# Density, density of states near the Fermi level and volume per atom of crystals that contain antimony

The table lists the density, density of states near the Fermi level and volume per atom of 7 crystals that contain antimony, calculated with PBE in VASP 6.6.1.

| crystal | structure | density (g/cm³) | DOS within 0.2 eV of the Fermi level (states/eV per atom) | volume per atom (Å³) |
|---|---|---|---|---|
| SmSbTe | P4/nmm | 7.304 | 2.474 | 30.3 |
| NaSb | NiAs type | 4.105 | 0.529 | 29.3 |
| SrSn2Sb2 | P-3m1 | 5.472 | 0.519 | 34.5 |
| YPd2Sb2 | P4/nmm | 8.043 | 0.514 | 22.5 |
| GaSbTe2Se | Imm2 | 6.227 | 0.457 | 28.0 |
| CuAuSb2 | P-3m1 | 9.515 | 0.438 | 22.0 |
| Mg3Pt3SnSb | Pmm2 | 10.046 | 0.335 | 18.6 |

The density of states near the Fermi level mostly rises with the volume per atom: a larger volume per atom tends to mean a higher density of states near the Fermi level. Exceptions exist. For SrSn2Sb2, the volume per atom is 34.5 Å³ and the density of states near the Fermi level 0.519 states/eV per atom, for SmSbTe they are 30.3 Å³ and 2.474 states/eV per atom, so the volume per atom of SrSn2Sb2 is larger while its density of states near the Fermi level is lower. The volume per atom is largest for SrSn2Sb2 and smallest for Mg3Pt3SnSb, at 34.5 Å³ and 18.6 Å³.